**Computed shear modulus, volume per atom, density and formation energy of crystals of three elements**

Here are 11 crystals of three elements. For each one we give the shear modulus, volume per atom, density and formation energy, calculated with PET-MAD-S 1.6 in UPET.

| crystal | shear modulus (GPa) | volume per atom (Å³) | density (g/cm³) | formation energy (eV/atom) |
|---|---|---|---|---|
| Sc3PbC (Pm-3m) | 68.83 | 18.8 | 6.3 | -0.8408 |
| HfTaSi4 (P2_1/m) | 91.34 | 15.3 | 8.5 | -0.4370 |
| In5AgAu4 (Pm) | 11.60 | 22.1 | 11.1 | -0.1688 |
| ZrAlAg (Imma) | 67.28 | 18.0 | 6.9 | -0.3390 |
| Zr4TiC5 (C2/m) | 159.26 | 12.6 | 6.2 | -1.0146 |
| Al3SbAs2 (Cmc2_1) | 35.55 | 25.0 | 3.9 | -0.4705 |
| Pb6Te5Se (P2/m) | 20.52 | 34.2 | 7.9 | -0.5459 |
| Ta3SiGe4 (P-43m) | 2.01 | 24.0 | 7.4 | 0.8694 |
| Nb4As3C (P3m1) | 103.83 | 16.0 | 7.9 | -0.5530 |
| Y4PSe3 (Pm-3m) | 33.05 | 23.6 | 5.5 | -2.0180 |
| Ga3Pt2Sn (R3m) | 16.91 | 18.7 | 10.6 | -0.5812 |

Of all crystals here, Zr4TiC5 has the highest shear modulus: 159.26 GPa. Ta3SiGe4 has the lowest shear modulus: 2.01 GPa. Crystals with a larger volume per atom tend to have a lower shear modulus. Al3SbAs2 and In5AgAu4 break the pattern. Al3SbAs2 has the larger volume per atom, at 25.0 Å³ against 22.1 Å³. Its shear modulus, 35.55 GPa, is higher than the 11.60 GPa of In5AgAu4. Among the crystals that contain carbon, 3 in all, the mean shear modulus is 110.64 GPa. Among the others it is 34.78 GPa.